Calculated surface energy and work function for films that contain nickel

This table holds surface energy and work function of 12 films that contain nickel. Each value is a PBEsol result from VASP 6.6.1.

| crystal | crystal structure | film | surface energy (J/m²) | work function (eV) |
|---|---|---|---|---|
| ZrNiSi2(100) | Pmn2_1 | 7.7 Å | 1.6 | 4.1 |
| NiBi(10-10) | NiAs type | 14.2 Å | 0.9 | 4.2 |
| NiRuSi2(001) | P2_1 | 9.1 Å | 2.2 | 4.5 |
| Al3Ni2Au3(110) | P4mm | 4.6 Å | 1.1 | 4.7 |
| CoNiSiGe(010) | Pmn2_1 | 5.3 Å | 2.3 | 4.8 |
| TiNiS2(010) | Imm2 | 5.6 Å | 1.9 | 4.8 |
| NiPdSi(10-10) | P-62m | 10.6 Å | 2.1 | 4.8 |
| Al2NiRh(110) | P4/mmm | 8.3 Å | 1.8 | 4.8 |
| CoNiSi4(110) | C2/m | 10.8 Å | 2.1 | 5.1 |
| Ni3Cu(111) | Cu3Au type | 4.0 Å | 2.1 | 5.1 |
| CoNiRu2(110) | Pmmm | 6.3 Å | 2.4 | 5.1 |
| Ni4WMo(100) | C2/m | 11.4 Å | 2.9 | 5.2 |

2.9 J/m² for Ni4WMo(100) is the highest surface energy listed. The lowest is 0.9 J/m², for NiBi(10-10). Sorting by work function brings out a trend. A larger work function generally means a higher surface energy. TiNiS2(010) and NiRuSi2(001) go against this. TiNiS2(010) has the larger work function (4.8 eV against 4.5 eV), yet its surface energy is lower: 1.9 J/m² against 2.2 J/m².